Minimum optical phonon frequency and Poisson's ratio across crystals of three elements

This page collects the calculated minimum optical phonon frequency and Poisson's ratio of 10 crystals of three elements, obtained with PBEsol in VASP 6.6.1.

```
crystal       structure  min. optical phonon at Γ (cm⁻¹)  Poisson's ratio
NiCuSi     half-Heusler                              230            0.441
ZrPtGe     half-Heusler                              178            0.321
ZrGe2O6           P-31m                              173            0.277
TiAl2Ag          P4/mmm                               98            0.313
Ni3Pb2Se2          R-3m                               62            0.329
TaPtSi             Pnma                               59            0.347
Ga2SbAs           P-4m2                               58            0.262
AlInBi2           P-4m2                               30            0.309
SnPbTe2          P4/mmm                               19            0.242
Cs4Br3Cl          Im-3m                               17            0.251
```

- On the whole, the minimum optical phonon frequency is higher where the Poisson's ratio is higher.
- Compare TaPtSi and ZrGe2O6: the Poisson's ratio of TaPtSi is higher (0.347 against 0.277), but its minimum optical phonon frequency is lower (59 cm⁻¹ against 173 cm⁻¹).
- At 230 cm⁻¹, the minimum optical phonon frequency of NiCuSi is the highest in the table. At 17 cm⁻¹, that of Cs4Br3Cl is the lowest.